## Calculated volume per atom, elastic constant C12 and shear modulus: crystals that contain strontium

The table below collects the volume per atom, elastic constant C12 and shear modulus for 11 crystals that contain strontium, computed with rigid-ion Morse in LAMMPS.

| crystal | structure | volume per atom (Å³) | C12 (GPa) | shear modulus (GPa) |
|---|---|---|---|---|
| SrZn3O4 | R-3m | 10.69 | 105.1 | 73 |
| Sr2TiGeO6 | Fm-3m | 11.64 | 141.0 | 103 |
| SrTiO3 | P4/mbm | 12.07 | 125.9 | 96 |
| BaSrTi2O6 | Fm-3m | 12.46 | 128.3 | 92 |
| Sr3Ti2SnO9 | P4/mmm | 12.55 | 109.0 | 96 |
| SrCaSn2O6 | Fm-3m | 13.21 | 85.2 | 94 |
| Sr2TiO4 | I4/mmm | 13.84 | 76.2 | 58 |
| Sr3ZnO4 | Pm-3m | 15.65 | 34.0 | 46 |
| Sr4Al6O13 | I-43m | 16.19 | 65.2 | 20 |
| Ba2SrO3 | P-3m1 | 19.45 | 35.5 | 32 |
| Ba4SrO5 | I4/m | 20.04 | 34.8 | 31 |

Nothing in the table has a shear modulus above that of Sr2TiGeO6, 103 GPa, or below that of Sr4Al6O13, 20 GPa. As a rough rule in this table, a higher shear modulus goes along with a higher elastic constant C12, with some exceptions. Not every pair fits. With 46 GPa, Sr3ZnO4 has a higher shear modulus than Sr4Al6O13 (20 GPa), and still its elastic constant C12 of 34.0 GPa is lower than that of Sr4Al6O13, 65.2 GPa. Here's one grouping: 5 crystals that contain titanium, with a mean shear modulus of 89 GPa, and the others, with a mean of 49 GPa.